The table below lists 8 films with (100) faces that contain molybdenum with their work function, surface energy and density of states near the Fermi level. All values were calculated with PBEsol in VASP.

```
crystal        crystal structure    film  work function (eV)  surface energy (J/m²)  DOS within 0.2 eV of the Fermi level (states/eV per atom)
W3Mo2(100)                  C2/m  10.6 Å               4.223                    3.7                                                       0.71
Ti5MoN6(100)                C2/m   4.5 Å               3.384                    3.0                                                       0.73
Ti4MoN5(100)                C2/m  17.2 Å               4.098                    2.9                                                       0.39
CoMo2S4(100)                C2/m  16.6 Å               3.886                    2.6                                                       0.57
WMoSi4(100)                 Cmmm   9.1 Å               4.357                    2.5                                                       0.46
Hf2Mo2CN(100)               Cmmm  10.4 Å               3.746                    2.3                                                       0.82
Ta2Mo2CN(100)              I-4m2   8.7 Å               4.077                    2.3                                                       0.73
WMoN2(100)                  Pmm2  12.8 Å               4.471                    2.2                                                       0.55
```

The highest density of states near the Fermi level in the table belongs to Hf2Mo2CN(100), with 0.82 states/eV per atom, and the lowest to Ti4MoN5(100), with 0.39 states/eV per atom. Crystals with a larger work function mostly have a lower density of states near the Fermi level.

WMoN2(100) and Ti4MoN5(100) go against this tendency. With a work function of 4.471 eV, WMoN2(100) is above Ti4MoN5(100) (4.098 eV), while the density of states near the Fermi level of WMoN2(100), 0.55 states/eV per atom, is higher than that of Ti4MoN5(100), 0.39 states/eV per atom. The work function is almost equal for Ti4MoN5(100) (4.098 eV) and Ta2Mo2CN(100) (4.077 eV). Their density of states near the Fermi level differs clearly, with 0.39 states/eV per atom against 0.73 states/eV per atom.